### Computed density of states near the Fermi level, Fermi velocity and net spin moment per atom, crystals that contain copper

The unnamed code was used with r2SCAN to calculate the density of states near the Fermi level, Fermi velocity and net spin moment per atom of the 6 crystals that contain copper tabulated below. Structures were taken as relaxed with PBEsol prior to the calculations reported here.

```
crystal   structure  DOS within 0.2 eV of the Fermi level (states/eV per atom)  mean Fermi velocity (×10⁵ m/s)  net moment per atom (μB)
CoNiCu         I4mm                                                      0.679                             3.9                      0.82
CoCu2        I4/mmm                                                      0.659                             4.1                      0.58
NiCu2Pt       F-43m                                                      0.791                             2.7                      0.19
CoCu      CsCl type                                                      0.821                             3.6                      0.88
CoCu        WC type                                                      0.544                             5.2                      0.89
CoCuAgMo      F-43m                                                      0.649                             2.8                      0.34
```

As a rule, though not without exception, a higher Fermi velocity is accompanied by a larger net spin moment per atom in this set. The trend does not hold for CoCu2 and CoCu (CsCl type). Although CoCu2 has the higher Fermi velocity of the two (4.1 ×10⁵ m/s versus 3.6 ×10⁵ m/s), its net spin moment per atom of 0.58 μB is smaller than that of CoCu (CsCl type) (0.88 μB).